Calculated densities of states near the Fermi level of crystals that contain chromium

We calculate the densities of states near the Fermi level of 17 crystals that contain chromium with r2SCAN, using Quantum ESPRESSO, and collect the values in the table below. All calculations use structures relaxed beforehand with PBEsol. The mean atomic mass in the table follows from the formula and is not a calculated result.

| crystal | mean atomic mass (u) | DOS within 0.2 eV of the Fermi level (states/eV per atom) |
|---|---|---|
| Ti2CrSi6 (C222) | 35.14 | 0.33 |
| CrP (zinc blende) | 41.48 | 0.35 |
| TaCrN2 (P4/mmm) | 65.24 | 0.36 |
| TaNbCrN3 (P3m1) | 61.31 | 0.37 |
| Ta2CrSi6 (C222) | 64.71 | 0.37 |
| Nb2CrSi6 (C222) | 45.15 | 0.38 |
| CrP (P6_3/mmc) | 41.48 | 0.39 |
| Cr3P4 (Immm) | 39.98 | 0.41 |
| LaCrSi (P4/nmm) | 73.00 | 0.41 |
| NbCrN2 (Pmm2) | 43.23 | 0.46 |
| NbCrSi (P-62m) | 57.66 | 0.48 |
| CsCrCl3 (P6_3/mmc) | 58.25 | 0.52 |
| ZrCr2 (cubic Laves) | 65.07 | 0.56 |
| CrP (Pnma) | 41.48 | 0.74 |
| HfCrMo2 (P2/m) | 105.60 | 0.82 |
| VCr3Si4 (R3) | 39.91 | 0.83 |
| ScCrMo2 (P2/m) | 72.21 | 0.96 |

The density of states near the Fermi level ranges from 0.33 states/eV per atom for Ti2CrSi6 to 0.96 states/eV per atom for ScCrMo2. In this table, the density of states near the Fermi level and the mean atomic mass show no clear relation.

A close match in density of states near the Fermi level (0.82 states/eV per atom for HfCrMo2, 0.83 states/eV per atom for VCr3Si4) comes with a clear difference in mean atomic mass (105.60 u for HfCrMo2, 39.91 u for VCr3Si4). For the 3 crystals that contain tantalum, the mean density of states near the Fermi level comes to 0.37 states/eV per atom. The remaining crystals average 0.55 states/eV per atom.